For 6 crystals of space group Pmn2_1 that contain copper, we calculated the density of states near the Fermi level, lattice parameter b and lattice parameter a. The calculations used PBE and were carried out in CP2K.

```
crystal,DOS within 0.2 eV of the Fermi level (states/eV per atom),b (Å),a (Å)
CuAuGe2,0.36,6.76,4.51
AlCu2Sb,0.33,6.60,4.12
Ga2CoCu,0.52,5.16,4.08
CoCuSn2,0.56,6.56,3.95
CoCuGe2,0.49,5.43,3.54
CoCuSi2,0.39,5.21,3.39
```

Of all the crystals here, CuAuGe2 has the largest lattice parameter a, at 4.51 Å. CoCuSi2 has the smallest, at 3.39 Å. Crystals with a larger lattice parameter b tend to have a larger lattice parameter a as well. The tendency does not hold for CoCuGe2 and Ga2CoCu. Of the two, CoCuGe2 has the larger lattice parameter b, at 5.43 Å compared with 5.16 Å. But its lattice parameter a of 3.54 Å is smaller than the 4.08 Å of Ga2CoCu. Moving one element down its group yields the series CoCuSi2 3.39 Å, CoCuGe2 3.54 Å, CoCuSn2 3.95 Å. The lattice parameter a goes up every time.